## Calculated Young's modulus and elastic constant C33 of crystals of space group P3m1

The table summarizes PET-OMat-S results from UPET 0.3.1 for the Young's modulus and elastic constant C33 of 7 crystals of space group P3m1.

```
crystal     Young's modulus (GPa)  C33 (GPa)
ZrHfAlN3                      355        473
ScGa2N3                       178        304
In2Co2Au                      102        216
TaWMo2CN3                     524        713
Mn2Co5Pt3                     180        324
Co2Ni2PdPt                    233        347
ZnCd2CuO4                      55        152
```

Of all entries, TaWMo2CN3 shows the highest elastic constant C33, 713 GPa, and ZnCd2CuO4 the lowest, 152 GPa. The ranking by Young's modulus matches the ranking by elastic constant C33 entry for entry. The 3 crystals that contain nitrogen have a mean elastic constant C33 of 497 GPa, compared with 260 GPa for the rest.